The following 7 crystals of space group Pmn2_1 that contain antimony are listed with their Debye temperature and mean nearest-neighbour distance, as calculated in MACE with MACE-MPA-0. Mean atomic masses are taken from the formulas, not from the calculations.

```
crystal     mean atomic mass (u)  elastic Debye temperature (K)  mean nearest-neighbour distance (Å)
AlGaInSb3                     96                            220                               2.7067
Li3SbO4                       26                            429                               1.9437
GaAlSb2                       85                            249                               2.6809
AlCo2Sb                       67                            360                               2.4777
CuAgSb2Se4                    91                            164                               2.5376
GaInSb2                      107                            206                               2.7253
Al2SbAs                       63                            299                               2.5208
```

The highest Debye temperature belongs to Li3SbO4, at 429 K. The lowest belongs to CuAgSb2Se4, at 164 K. Crystals with a higher Debye temperature mostly have a lower mean atomic mass. Against the tendency: Debye temperature 220 K for AlGaInSb3 and 164 K for CuAgSb2Se4, mean atomic mass 96 u and 91 u. The mean atomic mass of AlGaInSb3 is thus higher despite its higher Debye temperature. Crystals that contain gallium (3 of them) average 225 K in Debye temperature. The remaining crystals average 313 K.